**Crystals of space group P3m1 that contain nitrogen: volume per atom, elastic constant C33 and Poisson's ratio**

I ran PBE calculations in CP2K for 15 crystals of space group P3m1 that contain nitrogen. The table gives the resulting volume per atom, elastic constant C33 and Poisson's ratio for each of them.

| crystal | volume per atom (Å³) | C33 (GPa) | Poisson's ratio |
|---|---|---|---|
| Al2AsN | 16.41 | 203 | 0.303 |
| B2PN | 8.86 | 641 | 0.158 |
| AlB2PN2 | 9.56 | 513 | 0.226 |
| YScInN3 | 13.14 | 325 | 0.264 |
| AlBPN | 11.62 | 380 | 0.207 |
| B3AsPN | 10.57 | 461 | 0.288 |
| GaBPN | 12.09 | 414 | 0.195 |
| GaIn2Sb2N | 27.29 | 95 | 0.317 |
| GaInN2 | 14.09 | 278 | 0.286 |
| NbCrCN | 9.75 | 763 | 0.235 |
| YGaN2 | 15.24 | 169 | 0.355 |
| InSbAsN | 23.80 | 114 | 0.363 |
| ScInN2 | 15.36 | 165 | 0.335 |
| In2PN | 21.21 | 154 | 0.319 |
| GaB2PN2 | 9.98 | 504 | 0.252 |

No crystal in the table has a Poisson's ratio above that of InSbAsN (0.363) or below that of B2PN (0.158). In most cases, the crystals whose Poisson's ratio is higher are those whose elastic constant C33 is lower. There are exceptions, such as NbCrCN and GaBPN: NbCrCN has the higher Poisson's ratio (0.235 against 0.195), yet its elastic constant C33 is higher (763 GPa against 414 GPa). I split the table into the 6 crystals that contain boron and the remaining ones. Their mean Poisson's ratios are 0.221 and 0.309.

Because PBE usually overestimates volumes slightly, the densities it gives are usually slightly too low.